**The band gap and ionisation energy of single layers from calculation**

The table below gives the band gap and ionisation energy for 6 single layers, all of them calculated with PBE0@PBE in GPAW. The crystal structures were relaxed beforehand with r2SCAN+rVV10.

| crystal | band gap (eV) | ionisation energy (eV) |
|---|---|---|
| MoO3 | 4.10 | 9.971 |
| SnO | 4.07 | 6.372 |
| GeS | 3.09 | 5.851 |
| GeH | 2.72 | 5.545 |
| WTe2 | 2.23 | 5.241 |
| Ge2Sb2S5 | 1.51 | 5.987 |

Crystals with a larger band gap tend to have a higher ionisation energy as well, although the trend is not strict. This does not hold for GeH and Ge2Sb2S5. Although GeH has the larger band gap (2.72 eV against 1.51 eV), its ionisation energy (5.545 eV) is lower than that of Ge2Sb2S5 (5.987 eV). The calculated band gap is smallest for Ge2Sb2S5, with 1.51 eV, and largest for MoO3, with 4.10 eV.